Table of formation energy, longitudinal speed of sound and band gap for crystals of space group C2

This entry covers 7 crystals of space group C2. Their formation energy, longitudinal speed of sound and band gap were calculated with r2SCAN, using GPAW.

| crystal | formation energy (eV/atom) | longitudinal speed of sound (km/s) | band gap (eV) |
|---|---|---|---|
| Cs2AlGaS4 | -1.42 | 2.927 | 3.80 |
| Li2Ga2TeS3 | -1.07 | 4.473 | 3.00 |
| Li2Ga2TeSe3 | -0.97 | 3.765 | 2.50 |
| Cd2Ge2AsP3 | -0.17 | 5.006 | 0.92 |
| Al3GaOs2 | -0.52 | 5.917 | 0.59 |
| In2Cu2SeS3 | -0.63 | 4.589 | 0.28 |
| Al3GaRu2 | -0.69 | 6.861 | 0.17 |

A larger band gap usually goes with a lower longitudinal speed of sound here. This is a tendency, not a strict rule. Li2Ga2TeS3 has a larger band gap than Li2Ga2TeSe3, at 3.00 eV against 2.50 eV. Yet its longitudinal speed of sound is higher, at 4.473 km/s against 3.765 km/s.

Split the table into the 3 crystals that contain sulfur and the rest. The mean longitudinal speed of sound is 3.996 km/s for the first group and 5.387 km/s for the second. The longitudinal speed of sound is highest for Al3GaRu2, with 6.861 km/s. It is lowest for Cs2AlGaS4, with 2.927 km/s.